The table holds calculated density and volume per atom. It covers 19 crystals that contain yttrium. The calculations used PBE in the unnamed code. The mass column needs no calculation. The formula fixes it.

```
crystal              density (g/cm³)  volume per atom (Å³)  mean atomic mass (u)
Ca7Y (P-4m2)                    1.88                 40.77                    46
YMg2O2 (I4/mmm)                 2.28                 24.65                    34
Ba2Y (antifluorite)             3.29                 61.17                   121
LuY3O2 (P6/mmm)                 3.55                 36.96                    79
CaYC2N2 (P-1)                   3.67                 13.66                    30
YAl3N4 (P1)                     3.85                 12.18                    28
Y2Be2N (P-3m1)                  4.07                 17.11                    42
Y3F2 (I4/mmm)                   4.46                 22.67                    61
Y2Zn (P4_2/nmc)                 4.64                 29.03                    81
YGaS (P4_2/mmc)                 4.64                 22.76                    64
YSe2 (fluorite)                 5.08                 26.89                    82
Y2RhC3 (P6/mmm)                 5.33                 16.43                    53
LaYN2 (P6mm)                    5.38                 19.73                    64
Y3I (P6_3/mmc)                  5.39                 30.31                    98
YSbI6 (Cmmm)                    5.54                 36.42                   122
Y3TaF2 (P-62m)                  5.54                 24.24                    81
YZr3 (P6_3/mmc)                 6.00                 25.10                    91
Y3W (Cu3Au type)                7.24                 25.85                   113
YW3 (Cu3Au type)               14.21                 18.70                   160
```

The mean atomic mass and the density tend to rise together. A higher mean atomic mass usually comes with a higher density. Compare Ba2Y and Y2RhC3. The mean atomic mass of Ba2Y is higher: 121 u against 53 u. But its density is lower: 3.29 g/cm³ against 5.33 g/cm³. Ba2Y has heavier atoms than Y2RhC3. Still, Ba2Y is the less dense crystal. Its atoms take up more room: 61.17 Å³ against 16.43 Å³. That explains the result fully. The highest density belongs to YW3, at 14.21 g/cm³. The lowest density belongs to Ca7Y, at 1.88 g/cm³.